Listed below are the mean nearest-neighbour distance and surface energy of 9 films with (010) faces, each of them calculated at the PET-OMat-S+D3(BJ) level with UPET.

| crystal | crystal structure | film | mean nearest-neighbour distance (Å) | surface energy (J/m²) |
|---|---|---|---|---|
| Ba3Zn2As4(010) | C2/m | 6.8 Å | 2.70 | 0.784 |
| Al2In3SbP4(010) | Cm | 4.1 Å | 2.43 | 0.682 |
| Zn5Te2SeS2(010) | Imm2 | 8.2 Å | 2.42 | 0.497 |
| Y2Si2O7(010) | P2_1/c | 16.2 Å | 1.74 | 1.222 |
| NbGaO4(010) | Cmmm | 13.4 Å | 1.96 | 0.516 |
| Al2GaInS6(010) | Cm | 5.5 Å | 2.26 | 0.497 |
| In3BiS6(010) | P2_1/m | 5.8 Å | 2.47 | 0.805 |
| Ga6As5P(010) | Cm | 11.9 Å | 2.41 | 0.812 |
| TaNbP2(010) | Imm2 | 6.6 Å | 2.46 | 3.381 |

The surface energy offers little guidance as to the mean nearest-neighbour distance here, since the two show no clear connection across the table. Within this set, Ba3Zn2As4(010) has the largest mean nearest-neighbour distance, at 2.70 Å, whereas Y2Si2O7(010) has the smallest mean nearest-neighbour distance, at 1.74 Å.